# Band gap and Poisson's ratio for crystals that contain mercury

Given below: band gap and Poisson's ratio of 15 crystals that contain mercury. All values were calculated with r2SCAN, using GPAW.

\begin{tabular}{lrr}
\hline
crystal & band gap (eV) & Poisson's ratio \\
\hline
Hg3TeS2 (P3m1) & 0.00 & 0.38 \\
HgSe (wurtzite) & 0.00 & 0.38 \\
Hg3TeSeS (P3m1) & 0.00 & 0.38 \\
NaHg (CsCl type) & 0.00 & 0.37 \\
Cu2HgCl4 (I-42m) & 0.24 & 0.43 \\
HgCdTe2 (P6\_3mc) & 0.27 & 0.34 \\
ZnHgTeSe (Pmm2) & 0.27 & 0.33 \\
Cu2HgBr4 (I-42m) & 0.35 & 0.36 \\
HgZnTe2 (P3m1) & 0.48 & 0.32 \\
HgZnTe2 (P-4m2) & 0.55 & 0.32 \\
MgCdHgSe3 (P3m1) & 0.72 & 0.36 \\
Zn3HgSe4 (P3m1) & 0.72 & 0.32 \\
Zn2Hg2SeS3 (Pmm2) & 0.76 & 0.35 \\
Zn3HgTe4 (P3m1) & 0.89 & 0.30 \\
Zn3HgSe4 (P-4m2) & 1.00 & 0.32 \\
\hline
\end{tabular}

Of all entries, Cu2HgCl4 has the highest Poisson's ratio and Zn3HgTe4 the lowest: 0.43 and 0.30. Crystals with a higher Poisson's ratio mostly have a smaller band gap. This does not hold for Zn2Hg2SeS3 and HgZnTe2 (P3m1). The Poisson's ratio of Zn2Hg2SeS3, 0.35, exceeds the 0.32 of HgZnTe2 (P3m1), but the band gap of Zn2Hg2SeS3 is larger: 0.76 eV against 0.48 eV.